The calculations used r2SCAN+D3(BJ)-ATM in the unnamed code and cover 10 crystals of two elements. For each, the table gives the formation energy, band gap and maximum zone-centre phonon frequency without LO shift.

```
crystal     structure  formation energy (eV/atom)  band gap (eV)  max. phonon at Γ, no LO shift (cm⁻¹)
TaS2         P6_3/mmc                      −1.277            0.0                                 405.8
Al2Sn    antifluorite                       0.401            0.0                                 188.3
HfSe2          P2_1/c                      −1.413            0.9                                 246.8
WSe2         P6_3/mmc                      −0.620            1.2                                 310.1
C5Br4          P2_1/c                       0.107            2.1                                1528.9
V2O5             Pmmn                      −2.464            2.1                                1048.0
SnO2             Pbcn                      −1.901            2.1                                 749.5
HfO2           P2_1/c                      −3.833            4.6                                 773.6
Li2O     antifluorite                      −2.040            5.8                                 557.1
SiO2           P3_221                      −3.039            6.7                                1160.8
```

C5Br4 shows the highest maximum zone-centre phonon frequency without LO shift, 1528.9 cm⁻¹. At the other end, Al2Sn has the lowest maximum zone-centre phonon frequency without LO shift, 188.3 cm⁻¹. On the whole, the maximum zone-centre phonon frequency without LO shift and the band gap rise together, with a higher maximum zone-centre phonon frequency without LO shift mostly matching a larger band gap. A departure from this pattern appears for C5Br4 and Li2O. The maximum zone-centre phonon frequency without LO shift is higher for C5Br4 (1528.9 cm⁻¹) than for Li2O (557.1 cm⁻¹), yet the band gap is smaller for C5Br4 (2.1 eV) than for Li2O (5.8 eV).